Calculated density and maximum zone-centre phonon frequency without LO shift for crystals that contain zinc

Below are the density and maximum zone-centre phonon frequency without LO shift of 15 crystals that contain zinc. All values were calculated with PET-OMat-S using UPET.

```
crystal              density (g/cm³)  max. phonon at Γ, no LO shift (cm⁻¹)
ZnBe2Al2Ni (Pm)                 4.10                                583.00
ZnAsS (Pnma)                    4.20                                297.56
Zn2SiGeN4 (Pc)                  5.35                                839.41
SrZnO2 (P4/mmm)                 5.38                                458.29
Mg3Zn2Hg3Se8 (Cmm2)             5.43                                294.24
Zn2HgSeS2 (P3m1)                5.59                                305.58
Zn4Pb4SeS7 (Cm)                 5.78                                322.87
VZn2Ge2 (Imm2)                  6.28                                271.07
La2TiZnO6 (P4/mmm)              6.49                                676.69
HgZnTe2 (P3m1)                  6.53                                160.68
Zn2HgSe3 (P1)                   6.73                                238.28
ZnCo (P6/mmm)                   7.11                                297.67
ZnFeCo2 (P4/mmm)                8.52                                280.41
MnZnPd2 (Pmmm)                  9.36                                212.31
Zn3Ni3AuPt (P-4m2)             11.88                                219.14
```

Zn3Ni3AuPt comes out on top for density with 11.88 g/cm³, while ZnBe2Al2Ni sits at the bottom with 4.10 g/cm³. On the whole, the density goes down as the maximum zone-centre phonon frequency without LO shift goes up, although some crystals may not fit the trend. Compare La2TiZnO6 with ZnAsS. The maximum zone-centre phonon frequency without LO shift is higher for La2TiZnO6 (676.69 cm⁻¹ against 297.56 cm⁻¹), but the density of La2TiZnO6 is higher (6.49 g/cm³ against 4.20 g/cm³).